This section turns to 11 phosphorus-doped crystals, whose distance to the site's neighbours, density of states near the Fermi level and change in volume per atom were computed with PBEsol as implemented in VASP 6.6.1 and are listed in the table that follows.

| crystal | crystal structure | defect | mean distance to neighbours (Å) | DOS within 0.4 eV of the Fermi level (states/eV per atom) | change in volume (%) |
|---|---|---|---|---|---|
| BaPtSb | P-6m2 | P-doped, cell of 24 atoms | 2.33 | 0.621 | -2.1 |
| Si3Ge2C | P3m1 | P-doped, cell of 24 atoms | 2.28 | 0.153 | -1.0 |
| LiAlGe | half-Heusler | P-doped, cell of 48 atoms | 2.57 | 0.095 | -0.9 |
| BaZn2As2 | I4/mmm | P-doped, cell of 25 atoms | 2.47 | 0.074 | -0.8 |
| TaAgS3 | Cmcm | P-doped, cell of 30 atoms | 2.46 | 0.150 | -0.4 |
| PtTe | R-3m | P-doped, +1% biaxial strain in the (0001) plane, cell of 28 atoms | 2.29 | 0.454 | -0.3 |
| Ge | diamond | P-doped, cell of 32 atoms | 2.42 | 0.135 | 0.0 |
| LuOs3B2 | P6/mmm | P-doped, cell of 36 atoms | 2.31 | 0.542 | 1.8 |
| Zr2AlC | P6_3/mmc | P-doped, cell of 32 atoms | 2.44 | 0.420 | 2.0 |
| WMoC | I-4m2 | P-doped, cell of 30 atoms | 2.31 | 0.444 | 2.8 |
| CrB | Cmcm | P-doped, cell of 24 atoms | 1.96 | 0.690 | 3.4 |

As a rough tendency, rather than a strict rule, the distance to the site's neighbours is smaller for those crystals whose density of states near the Fermi level is higher. The comparison between P-doped BaPtSb and P-doped Si3Ge2C does not fit this picture. The density of states near the Fermi level of P-doped BaPtSb is 0.621 states/eV per atom, higher than the 0.153 states/eV per atom of P-doped Si3Ge2C, but the distance to the site's neighbours of P-doped BaPtSb is larger, at 2.33 Å compared with 2.28 Å. Of all the crystals listed, P-doped CrB shows the highest density of states near the Fermi level (0.690 states/eV per atom), while the lowest density of states near the Fermi level belongs to P-doped BaZn2As2 (0.074 states/eV per atom).